The table below lists the surface energy and mean nearest-neighbour distance of 7 films with (10-11) faces that contain boron, calculated with PBEsol in the unnamed plane-wave code.

| crystal | crystal structure | film | surface energy (J/m²) | mean nearest-neighbour distance (Å) |
|---|---|---|---|---|
| CrB2(10-11) | P6/mmm | 3.9 Å | 2.080 | 1.82 |
| MgB2(10-11) | P6/mmm | 6.3 Å | 2.105 | 1.91 |
| NbB2(10-11) | P6/mmm | 4.2 Å | 2.473 | 1.91 |
| VB2(10-11) | P6/mmm | 7.8 Å | 2.491 | 1.87 |
| ZrB2(10-11) | P6/mmm | 10.8 Å | 3.188 | 2.02 |
| HfB2(10-11) | P6/mmm | 6.4 Å | 3.269 | 1.98 |
| TiB2(10-11) | P6/mmm | 10.1 Å | 3.509 | 1.92 |

The mean nearest-neighbour distance and the surface energy broadly follow each other in this table: where one is larger, the other is mostly higher. Compare ZrB2(10-11) and TiB2(10-11): ZrB2(10-11) has a larger mean nearest-neighbour distance, 2.02 Å against 1.92 Å, and still its surface energy of 3.188 J/m² is lower than the 3.509 J/m² of TiB2(10-11). ZrB2(10-11) has the largest mean nearest-neighbour distance in the table, 2.02 Å, and CrB2(10-11) the smallest, 1.82 Å.